# Films with (100) faces: band gap and electron affinity

This table holds calculated band gap and electron affinity for 9 films with (100) faces. The method was rSCAN, run in GPAW 26.7.0. Structural relaxation was done first, with PBE, not with the method used for the values here.

| crystal | crystal structure | film | band gap (eV) | electron affinity (eV) |
|---|---|---|---|---|
| Te5Se(100) | P2 | 5.8 Å | 0.7 | 4.858 |
| AlGa2P3(100) | Cmc2_1 | 5.8 Å | 1.5 | 4.552 |
| Ga2O3(100) | C2/m | 6.1 Å | 2.6 | 4.926 |
| GeO2(100) | Pbcn | 8.8 Å | 2.1 | 6.767 |
| BaHCl(100) | P4/nmm | 11.1 Å | 3.9 | 1.069 |
| Si4Ge(100) | C2/m | 11.3 Å, H-capped | 1.4 | 3.630 |
| GaIn2As2P(100) | I-4m2 | 8.4 Å | 1.2 | 4.089 |
| LiAgF2(100) | Pmn2_1 | 6.3 Å | 2.2 | 4.475 |
| AlGa2As3(100) | Imm2 | 10.2 Å | 1.1 | 4.269 |

Sorting by band gap does not sort by electron affinity. In this set they seem unrelated. The largest band gap belongs to BaHCl(100), with 3.9 eV. The smallest band gap belongs to Te5Se(100), with 0.7 eV.